Using GPAW 26.7.0 at the r2SCAN level, we have calculated the work function, mean nearest-neighbour distance and band gap of 9 films with (11-20) faces. The results are collected in the table below.

| crystal | crystal structure | film | work function (eV) | mean nearest-neighbour distance (Å) | band gap (eV) |
|---|---|---|---|---|---|
| Zr(11-20) | hcp | 9.6 Å | 3.1 | 3.0587 | 0.0 |
| MoP(11-20) | WC type | 9.6 Å | 4.6 | 2.4194 | 0.0 |
| NbS(11-20) | WC type | 4.9 Å | 3.9 | 2.4948 | 0.0 |
| BaAlSi(11-20) | P-6m2 | 6.4 Å | 3.1 | 2.7690 | 0.0 |
| SrGe2(11-20) | CdI2 type | 8.2 Å | 3.6 | 2.7735 | 0.0 |
| GeC5(11-20) | P3m1 | 6.9 Å | 5.2 | 1.5547 | 0.0 |
| NbP(11-20) | WC type | 9.9 Å | 4.0 | 2.4985 | 0.0 |
| Al4CuRu(11-20) | R-3m | 4.1 Å | 4.4 | 2.4340 | 0.0 |
| AlB2(11-20) | P6/mmm | 7.5 Å | 4.9 | 1.9034 | 0.0 |

- Across the table, the mean nearest-neighbour distance spans from 1.5547 Å in GeC5(11-20) up to 3.0587 Å in Zr(11-20).
- In broad terms, the mean nearest-neighbour distance tends to be smaller where the work function is larger.
- One exception is SrGe2(11-20) relative to BaAlSi(11-20). The work function is 3.6 eV for SrGe2(11-20) and 3.1 eV for BaAlSi(11-20), but the mean nearest-neighbour distance of SrGe2(11-20), 2.7735 Å, is larger than the 2.7690 Å of BaAlSi(11-20).